# Table of effective hole masses for crystals of space group P-3m1

The effective hole masses in this table belong to 6 crystals of space group P-3m1 and result from calculations with rVV10 in Quantum ESPRESSO 7.5. You do not need a calculation for the mean atomic mass, since the formula already gives it.

```
crystal      mean atomic mass (u)  hole mass (mₑ)
Mo2Se3S                     76.81            0.99
Sc2Ge2Te5                   97.02            0.80
Hf3TiS8                     69.98            0.77
Hf3SnS8                     75.89            0.74
ZrHf3S8                     73.60            0.71
Sc2Ge2Se3S2                 59.58            0.66
```

Sort the table by effective hole mass, and the mean atomic mass mostly increases along with it. Compare Mo2Se3S and Sc2Ge2Te5: the effective hole mass is 0.99 mₑ for Mo2Se3S and 0.80 mₑ for Sc2Ge2Te5, while the mean atomic mass is 76.81 u and 97.02 u. So Mo2Se3S has the larger effective hole mass but a lower mean atomic mass. The effective hole mass ranges from 0.66 mₑ for Sc2Ge2Se3S2 up to 0.99 mₑ for Mo2Se3S.